**Calculated minimum direct gap, elastic constant C44 and density of crystals that contain barium**

Collected here are the minimum direct gap, elastic constant C44 and density of 13 crystals that contain barium, as obtained from r2SCAN calculations in VASP.

| crystal | minimum direct gap (eV) | C44 (GPa) | density (g/cm³) |
|---|---|---|---|
| BaGeF6 (R-3m) | 6.91 | 19.2 | 4.883 |
| BaCl2 (fluorite) | 6.03 | 10.6 | 3.450 |
| BaTiF6 (R-3m) | 5.11 | 18.4 | 4.356 |
| BaSnO3 (R-3) | 3.81 | 37.2 | 6.225 |
| Ba2TiSnO6 (Fm-3m) | 3.40 | 113.9 | 6.644 |
| Ba2ZrTiO6 (P4mm) | 2.84 | 98.2 | 6.019 |
| BaSiO3 (cubic perovskite) | 2.27 | 229.4 | 6.504 |
| Ba2TaAlO6 (P4/mmm) | 1.70 | 133.0 | 7.465 |
| Ba2InSbO6 (P4/mmm) | 1.65 | 76.8 | 6.965 |
| BaCu2S2 (I4/mmm) | 0.75 | 30.1 | 5.713 |
| BaAgAs (P6_3/mmc) | 0.33 | 28.7 | 6.371 |
| BaSi2 (P4_132) | 0.18 | 47.9 | 4.205 |
| BaSi2 (P4_332) | 0.18 | 47.7 | 4.205 |

- On the whole, a higher elastic constant C44 goes with a higher density in this table.
- BaSi2 (P4_132) and BaAgAs run against this tendency: the elastic constant C44 of BaSi2 (P4_132) is higher (47.9 GPa against 28.7 GPa), yet its density is lower (4.205 g/cm³ against 6.371 g/cm³).
- A mean elastic constant C44 of 114.8 GPa is found for the 6 crystals that contain oxygen, compared with 28.9 GPa for the others.
- BaSiO3 has the highest elastic constant C44 in the table, 229.4 GPa, and BaCl2 the lowest elastic constant C44, 10.6 GPa.